# Calculated minimum optical phonon frequency and band gap of crystals of space group Cmcm

The following table gives calculated values for the minimum optical phonon frequency and band gap of 9 crystals of space group Cmcm. The calculations were carried out in VASP 6.6.1 with PBEsol. Only the mean atomic mass is not a calculated quantity here, as it follows from the formula.

| crystal | min. optical phonon at Γ (cm⁻¹) | mean atomic mass (u) | band gap (eV) |
|---|---|---|---|
| HfPt | 89.20 | 186.8 | 0.000 |
| HfSi | 118.09 | 103.3 | 0.000 |
| BaSi | 74.92 | 82.7 | 0.000 |
| YGa | 97.67 | 79.3 | 0.000 |
| SrHfO3 | −76.40 | 62.8 | 3.961 |
| K2AgP | 71.56 | 54.3 | 1.136 |
| LiTaO3 | 66.22 | 47.2 | 3.645 |
| K2CuP | 75.66 | 43.2 | 1.083 |
| Na2SO4 | 31.87 | 20.3 | 5.065 |

It is useful to divide the table into two groups. For the 3 crystals that contain oxygen, the mean band gap is 4.224 eV. For the other crystals it is 0.370 eV. The table suggests an inverse connection between band gap and minimum optical phonon frequency. Crystals with a larger band gap usually show a lower minimum optical phonon frequency. The tendency does not hold for every pair. Compare K2CuP and BaSi: K2CuP has the larger band gap (1.083 eV against 0.000 eV), while its minimum optical phonon frequency is higher (75.66 cm⁻¹ against 74.92 cm⁻¹).

In the table of phonon frequencies, a negative value should be read as an imaginary frequency. Such a frequency indicates that the structure is not stable in this form.